The table below lists the distance to the site's neighbours, density of states near the Fermi level and change in volume per atom of 15 point defects in crystals that contain germanium, calculated with PBEsol in the unnamed code.

| crystal | crystal structure | defect | mean distance to neighbours (Å) | DOS within 0.4 eV of the Fermi level (states/eV per atom) | change in volume (%) |
|---|---|---|---|---|---|
| Zn3Pt3Ge2 | Pm | 16.7% Mg | 2.6974 | 0.319 | -0.4 |
| PdGe | Pnma | 25% Si | 2.6055 | 0.284 | -2.0 |
| NiPdGe | P4/nmm | Si-doped, cell of 24 atoms | 2.4336 | 0.221 | -0.8 |
| GeSn | Imm2 | 20% As | 2.6881 | 0.290 | 1.8 |
| GeSb2Te4 | R-3m | Mg-doped, cell of 28 atoms | 2.9863 | 0.392 | -0.4 |
| Ni4Pt4Si5Ge3 | Pm | Cu-doped, cell of 32 atoms | 2.5928 | 0.297 | 0.7 |
| Pd2SiGe | Pmc2_1 | Ga-doped, cell of 32 atoms | 2.6615 | 0.263 | 0.3 |
| Pt2Ge | P-62m | Ni-doped, cell of 27 atoms | 2.7505 | 0.250 | -0.9 |
| Si7Ge | R3 | C-doped, cell of 32 atoms | 1.9556 | 0.160 | -4.5 |
| W2Si3Ge | Cmmm | Nb-doped, cell of 24 atoms | 2.6295 | 0.202 | 0.9 |
| V3Ge | Pm-3n | 4.17% Mo | 2.7538 | 1.234 | 0.6 |
| Sc4Ge3 | I-43d | 8.33% Sn | 2.9210 | 0.530 | 1.5 |
| Si3Ge4C3 | R3m | As-doped, cell of 30 atoms | 2.1353 | 0.214 | 2.1 |
| Ti4Si5Ge3 | C2 | 6.67% Sb | 2.7781 | 0.347 | 1.9 |
| Ta2W3Si8Ge2 | Fmm2 | 16.7% Bi | 2.7610 | 0.259 | 1.7 |

Of all crystals listed, V3Ge with 4.17% Mo shows the highest density of states near the Fermi level (1.234 states/eV per atom). At the other end of the range stands C-doped Si7Ge, with 0.160 states/eV per atom. Crystals with a larger distance to the site's neighbours tend to have a higher density of states near the Fermi level as well, although the relation is not strict. Against this tendency, Ni-doped Pt2Ge has a larger distance to the site's neighbours than Cu-doped Ni4Pt4Si5Ge3 (2.7505 Å and 2.5928 Å) but a lower density of states near the Fermi level (0.250 states/eV per atom and 0.297 states/eV per atom). Although the distance to the site's neighbours of Ni-doped Pt2Ge (2.7505 Å) is close to that of V3Ge with 4.17% Mo (2.7538 Å), the two differ clearly in density of states near the Fermi level, with 0.250 states/eV per atom against 1.234 states/eV per atom.